Defect formation energy, maximum shift of a host atom and maximum gap near the Fermi level across point defects in crystals that contain arsenic

The numbers in this table are calculated, not measured: defect formation energy, maximum shift of a host atom and maximum gap near the Fermi level for 8 point defects in crystals that contain arsenic, from r2SCAN runs in the unnamed code.

| crystal | crystal structure | defect | defect formation energy (eV) | max. shift of a host atom (Å) | max. gap near the Fermi level (eV) |
|---|---|---|---|---|---|
| Ga4In3As2P5 | Cm | As-on-Ga antisite (site 2 of 4), cell of 28 atoms | 2.515 | 0.18 | 0.4 |
| Ga6Sb2AsP3 | C2 | P-on-Ga antisite (site 2 of 3), cell of 48 atoms | 2.346 | 0.26 | 0.5 |
| In6SbAsP4 | C222 | In vacancy (next to 4 P), cell of 23 atoms | 4.418 | 0.12 | 0.5 |
| Ga3AsN2 | Cmc2_1 | Ga vacancy (3-fold site), cell of 35 atoms | 4.969 | 0.70 | 0.6 |
| Al2Ga3Sb4As | Imm2 | Ga-on-Al antisite (next to 2 As and 2 Sb), cell of 50 atoms | 0.209 | 0.01 | 0.7 |
| Tl3AsSe3 | R3m | As interstitial, cell of 29 atoms | 1.355 | 1.22 | 0.7 |
| Zn3CdAs8 | C222 | Cd-on-Zn antisite (site 2 of 2), cell of 24 atoms | 0.104 | 0.13 | 0.7 |
| Ga3AsP2 | P3m1 | As-on-P antisite (site 2 of 2), cell of 24 atoms | 0.148 | 0.06 | 1.6 |

Of all crystals in the table, the As-on-P antisite in Ga3AsP2 has the largest maximum gap near the Fermi level (1.6 eV) and the As-on-Ga antisite in Ga4In3As2P5 the smallest maximum gap near the Fermi level (0.4 eV). Roughly speaking, maximum gap near the Fermi level runs against defect formation energy: a higher defect formation energy mostly goes with a smaller maximum gap near the Fermi level. Not every pair follows it. For the Ga vacancy in Ga3AsN2 the defect formation energy is 4.969 eV and for the As-on-Ga antisite in Ga4In3As2P5 it is 2.515 eV, but the maximum gap near the Fermi level of the Ga vacancy in Ga3AsN2 (0.6 eV) is larger than that of the As-on-Ga antisite in Ga4In3As2P5 (0.4 eV). For the record: neutral defects only, and the energies assume atoms are exchanged with the pure elements.